### Films that contain hafnium: calculated ionisation energy and band gap

The table below lists the ionisation energy and band gap of 17 films that contain hafnium, all calculated with HSE06@PBE in GPAW 26.7.0. All structures were relaxed with r2SCAN before these calculations.

| crystal | crystal structure | film | ionisation energy (eV) | band gap (eV) |
|---|---|---|---|---|
| ZrHfSe4(010) | P2_1/m | 5.9 Å | 5.44 | 1.59 |
| HfSe2(001) | P2_1/c | 9.9 Å | 5.72 | 1.82 |
| HfSiC2(11-20) | P3m1 | 8.4 Å | 4.18 | 1.98 |
| ZrHfS4(100) | I-4m2 | 5.1 Å | 6.89 | 2.41 |
| K4HfCS6(010) | Imm2 | 17.0 Å | 5.24 | 2.72 |
| Sr2HfSiO6(110) | Fm-3m | 5.5 Å | 5.89 | 3.04 |
| Na2HfZnO4(010) | C2/m | 7.8 Å | 5.44 | 3.23 |
| HfSiO4(010) | Cmmm | 16.4 Å | 8.31 | 3.41 |
| Hf2N2O(101) | I4/mmm | 11.2 Å | 5.75 | 3.55 |
| MgHfIn2O6(11-20) | P-3m1 | 3.5 Å | 7.33 | 3.59 |
| HfGeO4(010) | Cmmm | 6.6 Å | 8.81 | 3.89 |
| HfSnO4(110) | I4_1md | 9.6 Å | 9.07 | 4.08 |
| HfO2(110) | I4_1/amd | 4.2 Å | 6.56 | 4.50 |
| Y2HfO5(001) | Cmcm | 16.1 Å | 5.60 | 4.52 |
| ZrHf3O8(100) | Cmmm | 10.3 Å | 8.16 | 4.59 |
| MgHf2O5(010) | Cmcm | 10.3 Å | 8.34 | 5.13 |
| ZrHfO4(100) | Cmmm | 13.7 Å | 8.58 | 5.63 |

There is a general tendency for the ionisation energy to be higher where the band gap is larger. A counterexample is Y2HfO5(001), whose band gap (4.52 eV) is larger than that of HfSiO4(010) (3.41 eV) but whose ionisation energy (5.60 eV) is lower than the value for HfSiO4(010) (8.31 eV).